### Crystals that contain manganese: net spin moment per atom and degree of spin polarisation near the Fermi level

The table below lists the calculated net spin moment per atom and degree of spin polarisation near the Fermi level of 15 crystals that contain manganese. All values were obtained with LDA in VASP 6.6.1. Before these calculations, the structures were relaxed with a different method, PBE.

| crystal | structure | net moment per atom (μB) | degree of spin polarisation (%) |
|---|---|---|---|
| MnFe3Co2Ni2 | Fmmm | 2.0 | 64.09 |
| Mn3Fe2Ni5 | P4/mmm | 1.9 | 60.08 |
| Mn3Fe5 | Im-3m | 1.7 | 51.59 |
| MnFeW2 | P4/mmm | 0.5 | 40.59 |
| Na2MnSnTe4 | Cm | 0.4 | 37.57 |
| LaMnO3 | cubic perovskite | 0.7 | 28.56 |
| MnFeNi6 | P4/mmm | 1.2 | 28.30 |
| MnRuAs | P-62m | 1.3 | 25.56 |
| TaMn | Cmmm | 0.2 | 24.82 |
| MnNiTeSe | P3m1 | 0.8 | 18.20 |
| MnCo2Ni | Pmm2 | 1.1 | 16.32 |
| MnCdTeSe | P3m1 | 1.2 | 15.72 |
| MnCoNiPd | Pmmm | 1.4 | 15.47 |
| MnZnTeSe | P3m1 | 1.2 | 9.22 |
| MnGe | P2_13 | 0.9 | 5.50 |

Of all the entries, MnFe3Co2Ni2 shows the highest degree of spin polarisation near the Fermi level and MnGe the lowest: 64.09 % against 5.50 %. Knowing the degree of spin polarisation near the Fermi level of one of these crystals says little about its net spin moment per atom.